Films that contain iodine compared by ionisation energy, electron affinity and minimum direct gap

For 11 films that contain iodine we give the ionisation energy, electron affinity and minimum direct gap. All values were computed with SCAN using VASP. Before these calculations, the structures were relaxed with PBEsol.

| crystal | crystal structure | film | ionisation energy (eV) | electron affinity (eV) | minimum direct gap (eV) |
|---|---|---|---|---|---|
| KI(001) | rock salt | 14.0 Å | 6.0 | 1.27 | 4.699 |
| LiIO3(10-10) | P6_3 | 9.4 Å | 6.8 | 2.57 | 4.238 |
| CsI(110) | rock salt | 10.8 Å | 5.4 | 1.22 | 4.186 |
| Na4H2ICl(11-20) | – | 7 Å, I at the surface | 5.5 | 1.66 | 4.006 |
| KIO3(100) | P2_1/m | 8.3 Å | 6.6 | 2.74 | 3.925 |
| Mg3H2I2Cl2(100) | – | 7 Å, I at the surface | 5.9 | 3.03 | 2.867 |
| Mg2AsI(11-20) | P3m1 | 4.1 Å | 5.2 | 3.47 | 2.298 |
| Cs2ZrI6(111) | Fm-3m | 20.0 Å | 5.8 | 3.69 | 2.148 |
| CsI3(010) | Pnma | 17.0 Å | 5.8 | 3.78 | 2.108 |
| InI(001) | Cmcm | 14.1 Å | 5.3 | 3.49 | 1.855 |
| Cd2P3I(001) | C2/c | 3.7 Å | 5.1 | 3.47 | 1.730 |

The extremes of minimum direct gap are KI(001) with 4.699 eV and Cd2P3I(001) with 1.730 eV. Where the minimum direct gap is larger, the electron affinity is mostly smaller. Cs2ZrI6(111) and Cd2P3I(001) go against this: Cs2ZrI6(111) has the larger minimum direct gap (2.148 eV against 1.730 eV), yet its electron affinity is larger (3.69 eV against 3.47 eV).